Crystals of three elements: estimated Vickers hardness, elastic constant C33 and elastic constant C44

The table lists estimated Vickers hardness, elastic constant C33 and elastic constant C44 for 16 crystals of three elements, calculated with PET-OMat-S in UPET 0.3.1. The column of mean atomic mass was taken from the formulas, not computed.

| crystal | estimated Vickers hardness (GPa) | C33 (GPa) | C44 (GPa) | mean atomic mass (u) |
|---|---|---|---|---|
| Ga5B2N7 (R3m) | 5.9 | 493 | 94.6 | 33.45 |
| Si6SnC7 (R3m) | 22.5 | 469 | 121.7 | 26.52 |
| AlIn2N3 (P3m1) | 9.9 | 291 | 55.2 | 49.77 |
| Ga6AsN5 (P31m) | 12.8 | 288 | 72.9 | 46.94 |
| Ge3Sn3N8 (R3) | 8.5 | 263 | 51.7 | 49.01 |
| Al5As3P2 (R3m) | 6.3 | 147 | 37.6 | 42.16 |
| Ga5BAs6 (P3m1) | 6.1 | 145 | 36.8 | 67.41 |
| Al4As3P (R3m) | 6.2 | 143 | 36.4 | 45.46 |
| Al3P2N (I-4m2) | 9.1 | 142 | 71.6 | 26.15 |
| Ga4B3Sb7 (R3m) | 5.1 | 128 | 30.5 | 83.12 |
| GaIn5P6 (P3m1) | 4.9 | 126 | 28.3 | 69.14 |
| GaAlAs2 (P-4m2) | 6.0 | 99 | 50.5 | 61.64 |
| Ga2SbP (P-4m2) | 5.5 | 91 | 43.3 | 73.05 |
| Ga3In4Sb7 (R3m) | 3.0 | 76 | 17.6 | 108.63 |
| GaIn2Sb3 (P3m1) | 2.8 | 74 | 16.5 | 110.77 |
| InAlSb2 (P-4m2) | 3.4 | 61 | 29.7 | 96.33 |

The estimated Vickers hardness is highest for Si6SnC7 at 22.5 GPa and lowest for GaIn2Sb3 at 2.8 GPa. As a rule, the entries with higher elastic constants C44 also show higher estimated Vickers hardnesses. Ga5B2N7 and Ge3Sn3N8 go against this: Ga5B2N7 has the higher elastic constant C44 (94.6 GPa against 51.7 GPa), yet its estimated Vickers hardness is lower, 5.9 GPa against 8.5 GPa. Likewise, Ga2SbP has a higher elastic constant C44 than Al4As3P, with 43.3 GPa against 36.4 GPa, but a lower estimated Vickers hardness, with 5.5 GPa against 6.2 GPa. Mean estimated Vickers hardness: 4.0 GPa for the 5 entries that contain antimony, 8.9 GPa for the rest.